Please find below the density of states near the Fermi level, lattice parameter c, maximum zone-centre phonon frequency without LO shift and minimum optical phonon frequency of 7 crystals of the NiAs type, which I calculated with WC in SIESTA.

```
crystal  DOS within 0.2 eV of the Fermi level (states/eV per atom)  c (Å)  max. phonon at Γ, no LO shift (cm⁻¹)  min. optical phonon at Γ (cm⁻¹)
SnPb                                                         0.515  7.227                                106.08                               56
InSn                                                         0.503  6.480                                123.96                               76
GaSn                                                         0.420  5.862                                149.00                               87
RhBi                                                         0.654  5.661                                198.28                              102
RhSn                                                         0.382  5.705                                203.81                              143
AlSn                                                         0.451  5.553                                333.38                               97
ZrN                                                          0.267  5.468                                641.06                              180
```

There is a general tendency for the lattice parameter c to be smaller where the maximum zone-centre phonon frequency without LO shift is higher. An exception can be seen in RhSn, whose maximum zone-centre phonon frequency without LO shift (203.81 cm⁻¹) is higher than that of RhBi (198.28 cm⁻¹), while its lattice parameter c (5.705 Å) is larger than that of RhBi (5.661 Å). The series AlSn 5.553 Å, GaSn 5.862 Å, InSn 6.480 Å varies a single element down its group, and the lattice parameter c grows with each step. The lattice parameter c ranges from 5.468 Å for ZrN to 7.227 Å for SnPb.